The table lists the formation energy and density of states near the Fermi level of 12 crystals of space group Amm2. We calculate all values with PBE in SIESTA 5.4.2.

```
crystal      formation energy (eV/atom)  DOS within 0.2 eV of the Fermi level (states/eV per atom)
TiCoSi4                           -0.27                                                      0.580
HfWSi4                            -0.20                                                      0.458
VWSi4                             -0.14                                                      0.662
ZrWSi4                            -0.25                                                      0.485
TiAl3CoW                          -0.22                                                      0.668
TiWSi4                            -0.22                                                      0.554
Ti3Pd2PtGe3                       -0.69                                                      0.519
BaCu2PbO4                         -1.31                                                      0.191
Ti3Ga4Mo3                         -0.26                                                      0.448
Ta2WCN2                           -0.88                                                      0.141
BaScSiGe                          -0.53                                                      0.769
CoAgB2                             0.30                                                      0.442
```

Of all the crystals here, CoAgB2 shows the highest formation energy, at 0.30 eV/atom, while BaCu2PbO4 shows the lowest formation energy, at -1.31 eV/atom. We find no clear connection between the density of states near the Fermi level and the formation energy of these crystals. The mean formation energy is -0.06 eV/atom for the 3 crystals that contain cobalt, compared with -0.50 eV/atom for the rest of the table.